Computed density and effective hole mass of crystals that contain lithium

The table lists the density and effective hole mass of 6 crystals that contain lithium. I calculated all values with PBEsol+D3 in GPAW 26.7.0.

```json
[
  {"crystal": "Li4Mg4Bi3As", "structure": "P-43m", "density (g/cm³)": 4.9, "hole mass (mₑ)": 0.14},
  {"crystal": "Li4Mg4BiAs3", "structure": "P-43m", "density (g/cm³)": 3.8, "hole mass (mₑ)": 0.23},
  {"crystal": "Li3Al2GaS6", "structure": "C2", "density (g/cm³)": 2.6, "hole mass (mₑ)": 0.43},
  {"crystal": "LiGaS2", "structure": "R3m", "density (g/cm³)": 3.4, "hole mass (mₑ)": 0.57},
  {"crystal": "LiSe2ClO2", "structure": "Imm2", "density (g/cm³)": 3.1, "hole mass (mₑ)": 0.98},
  {"crystal": "LiS2ClO2", "structure": "Imm2", "density (g/cm³)": 1.9, "hole mass (mₑ)": 1.34}
]
```

The density and the effective hole mass tend to move in opposite directions in this set. The tendency does not hold for LiGaS2 and Li3Al2GaS6. With 3.4 g/cm³ against 2.6 g/cm³, LiGaS2 has the higher density, but its effective hole mass, 0.57 mₑ, is larger than that of Li3Al2GaS6, 0.43 mₑ.

Whether each of these crystals can actually be made is not something these calculations show, and some exist only on paper.